## Computed distance to the site's neighbours and maximum gap near the Fermi level for point defects in crystals that contain zinc

Using PBEsol in Quantum ESPRESSO 7.5, distance to the site's neighbours and maximum gap near the Fermi level were calculated for 13 point defects in crystals that contain zinc, and the table gives the results.

```
crystal	crystal structure	defect	mean distance to neighbours (Å)	max. gap near the Fermi level (eV)
Zn3HgTe4	Amm2	6.25% Sb	2.628	0.4
Mg4ZnO5	C2/m	25% Li	2.151	3.9
Mg3ZnSn2O8	R-3m	Sb-doped, cell of 28 atoms	1.990	0.7
ZnCdC2O6	R-3	12.5% Ga	1.765	2.9
MgZnCdO3	Cm	16.7% La	2.274	0.8
LiZn3SbO6	R-3c	Pt-doped, cell of 44 atoms	2.410	1.0
ZnCd4Se5	I-4m2	20% P	2.525	0.4
Na2MgZnAs2	P-4m2	Al-doped, −2% biaxial strain in the (001) plane, cell of 24 atoms	2.774	0.5
Zn2SiO4	I-42d	Ge-doped, cell of 28 atoms	1.765	2.5
MgZnO2	P3m1	16.7% Al	1.807	1.4
Mg3ZnO4	Pm-3m	Cu-doped, cell of 32 atoms	2.122	1.3
TiZnO3	R3c	12.5% Al	1.931	2.9
MgZn3O4	Pm-3m	P-doped, cell of 32 atoms	2.317	0.5
```

The distance to the site's neighbours hardly separates Mg4ZnO5 with 25% Li (2.151 Å) from Cu-doped Mg3ZnO4 (2.122 Å). Their maximum gap near the Fermi level, however, does: 3.9 eV for Mg4ZnO5 with 25% Li and 1.3 eV for Cu-doped Mg3ZnO4. As a rule, a larger distance to the site's neighbours goes with a smaller maximum gap near the Fermi level in this table.

Against the trend, the maximum gap near the Fermi level of Mg4ZnO5 with 25% Li (3.9 eV) is larger than that of MgZnO2 with 16.7% Al (1.4 eV), even though the distance to the site's neighbours of Mg4ZnO5 with 25% Li is larger, 2.151 Å against 1.807 Å. A mean maximum gap near the Fermi level of 1.8 eV belongs to the 10 crystals that contain oxygen. For the remaining crystals it is 0.4 eV.